Crystals of space group Cm: calculated band gap and mean nearest-neighbour distance

The table below lists band gap and mean nearest-neighbour distance for 10 crystals of space group Cm. All values were calculated with PBE in VASP 6.6.1.

| crystal | band gap (eV) | mean nearest-neighbour distance (Å) |
|---|---|---|
| Cu2BrCl | 0.52 | 2.37 |
| AlIn3Sb2As2 | 0.00 | 2.67 |
| Al2In2BP5 | 0.76 | 2.27 |
| Ga5AsPN3 | 0.00 | 2.07 |
| Nb3AsP2 | 0.00 | 2.55 |
| Si4Ge3Pb3 | 0.00 | 2.54 |
| YAl2InAs4N8 | 0.00 | 1.94 |
| SiSnPb | 0.00 | 2.71 |
| K4P3Cl3 | 1.94 | 2.71 |
| MnFePd | 0.00 | 2.53 |

We find no clear connection between the band gap and the mean nearest-neighbour distance in this set. Calculations with PBE typically underestimate band gaps compared with measurement.